### Calculated volume per atom and density of crystals of space group R3m

The 11 crystals of space group R3m in the table were treated with PBE in VASP, and their volume per atom and density are given as calculated. The column of mean atomic mass is fixed by the composition and does not depend on the calculations.

| crystal | volume per atom (Å³) | density (g/cm³) | mean atomic mass (u) |
|---|---|---|---|
| Ta3Si3N | 14.2 | 10.7 | 92 |
| PbTe | 35.4 | 7.8 | 167 |
| SrMo2 | 23.6 | 6.6 | 93 |
| GaBiSe3 | 26.5 | 6.5 | 103 |
| BaTiO3 | 13.5 | 5.7 | 47 |
| Ti3Br | 17.1 | 5.4 | 56 |
| GeSe | 23.6 | 5.3 | 76 |
| Be3Te2Se | 23.1 | 4.3 | 60 |
| Na3TlTe2 | 34.9 | 4.2 | 88 |
| GaS2 | 18.7 | 4.0 | 45 |
| MgO | 12.2 | 2.7 | 20 |

Crystals with a larger volume per atom tend to have a higher mean atomic mass as well. The trend does not hold for Be3Te2Se relative to Ta3Si3N. The volume per atom is larger for Be3Te2Se (23.1 Å³) than for Ta3Si3N (14.2 Å³), while the mean atomic mass is lower for Be3Te2Se (60 u) than for Ta3Si3N (92 u). The same irregularity appears for Na3TlTe2 relative to SrMo2: a larger volume per atom of 34.9 Å³, compared with 23.6 Å³, goes with a lower mean atomic mass of 88 u, compared with 93 u. Among these crystals, the volume per atom is largest for PbTe (35.4 Å³) and smallest for MgO (12.2 Å³). PbTe and Na3TlTe2 have nearly the same volume per atom, 35.4 Å³ and 34.9 Å³, but clearly different values of mean atomic mass, 167 u and 88 u. The 3 crystals that contain tellurium have a mean volume per atom of 31.1 Å³, the others one of 18.7 Å³.

Calculated with PBE, volumes are usually slightly above measured values and densities slightly below.